The 14 crystals of three elements in the table below are compared by their minimum optical phonon frequency and minimum direct gap, which were computed with CP2K at the rev-vdW-DF2 level.

```
crystal          structure  min. optical phonon at Γ (cm⁻¹)  minimum direct gap (eV)
Zn4Se3S              P-43m                               74                      1.2
LiAlTe2                R3m                               40                      0.3
Ga3AlAs4              P3m1                               26                      0.3
Bi2TeS2               R-3m                               46                      0.9
HfSeS                 P2/m                               41                      0.7
AlInAs2              P-4m2                               66                      0.4
Al2SbP               P-4m2                               97                      0.7
MgTiO3                 R-3                              235                      3.6
Sc2Te2Se              R-3m                               50                      1.0
CsGeBr3   cubic perovskite                              -71                      0.7
LiGaS2               I-42d                              100                      2.8
Sr2ZnP2             I4/mmm                               48                      0.8
ZrHfO4               I-4m2                              120                      4.3
SrSnO3    cubic perovskite                               54                      1.4
```

In most cases, the crystals with a larger minimum direct gap are also the ones whose minimum optical phonon frequency is higher, so the two properties tend to rise together. When Bi2TeS2 and AlInAs2 are compared, the tendency is reversed: Bi2TeS2 has the larger minimum direct gap, 0.9 eV against 0.4 eV, yet its minimum optical phonon frequency is lower, 46 cm⁻¹ against 66 cm⁻¹. If the table is split into the 3 crystals that contain oxygen and the others, the mean minimum direct gap is 3.1 eV for the first group and 0.9 eV for the second.

One thing to keep in mind when reading the table is that negative frequencies are really imaginary ones, so a structure that has them is not stable as it stands.